## Crystals of space group P3m1: mean nearest-neighbour distance and formation energy

For 19 crystals of space group P3m1, we calculate the mean nearest-neighbour distance and formation energy with TPSS, running the calculations in VASP, and collect the results in the table below.

| crystal | mean nearest-neighbour distance (Å) | formation energy (eV/atom) |
|---|---|---|
| Al2Ga3InP6 | 2.3915 | −0.4325 |
| HfMoN | 2.1662 | −0.8129 |
| ZrNb2WN4 | 2.1972 | −0.9703 |
| GaInAsN | 2.2534 | 0.2166 |
| TiMoSi | 2.5472 | −0.0644 |
| AlSbAsP | 2.5040 | −0.1096 |
| Al3Sb2P | 2.5287 | −0.2239 |
| HfTaNbN3 | 2.2142 | −1.2437 |
| Hg3TeSeS | 2.6844 | −0.1135 |
| Ni3PtSiPb | 2.4345 | −0.1353 |
| Al2InAsN2 | 2.0709 | −0.3286 |
| Al2Ga3InSb6 | 2.6959 | −0.0978 |
| Ni3PtSiGe | 2.3723 | −0.3988 |
| Al2Ga3InAs6 | 2.4894 | −0.3405 |
| TiMoC | 2.1185 | −0.5182 |
| TiTaNbN3 | 2.1642 | −1.2297 |
| ZrHfNb2N4 | 2.2364 | −1.4325 |
| HfTi2CN2 | 2.1702 | −1.5649 |
| InAg2Au | 2.9073 | −0.0052 |

Between HfTi2CN2, at −1.5649 eV/atom, and GaInAsN, at 0.2166 eV/atom, lie the formation energies of all the other crystals. Where the mean nearest-neighbour distance is larger, the formation energy tends to be higher too. With a mean nearest-neighbour distance of 2.2364 Å, ZrHfNb2N4 outranks Al2InAsN2 at 2.0709 Å. Its formation energy, however, comes out lower: −1.4325 eV/atom for ZrHfNb2N4 against −0.3286 eV/atom for Al2InAsN2. On average, the formation energy comes to −1.2635 eV/atom for the 4 crystals that contain hafnium and to −0.3168 eV/atom for the rest.